## Table of work function, density of states near the Fermi level, surface energy and mean nearest-neighbour distance for films that contain cobalt

SIESTA 5.4.2 was used with PBE for all entries. The table holds work function, density of states near the Fermi level, surface energy and mean nearest-neighbour distance. It covers 6 films that contain cobalt.

```
crystal,crystal structure,film,work function (eV),DOS within 0.2 eV of the Fermi level (states/eV per atom),surface energy (J/m²),mean nearest-neighbour distance (Å)
ZrCo2Si2(100),I4/mmm,5.6 Å,4.2,1.1,2.686,2.347
CoTe2(110),Pa-3,4.4 Å,4.6,1.0,0.611,2.482
HfCoNiSi2(100),I-4m2,5.5 Å,4.3,1.0,2.489,2.342
CoCu2(100),I4/mmm,6.1 Å,4.2,0.9,2.209,2.420
LaCo2B2(100),I4/mmm,3.6 Å,3.3,0.5,2.260,2.090
CoNiSi2Ge2(11-20),R3m,7.8 Å,4.6,0.5,1.210,2.376
```

The top value of the surface energy belongs to ZrCo2Si2(100): 2.686 J/m². The bottom value belongs to CoTe2(110): 0.611 J/m². There is an inverse trend here. Where the mean nearest-neighbour distance is larger, the surface energy is mostly lower. An exception is ZrCo2Si2(100) compared with LaCo2B2(100). Its mean nearest-neighbour distance is larger: 2.347 Å versus 2.090 Å. Its surface energy is higher: 2.686 J/m² versus 2.260 J/m².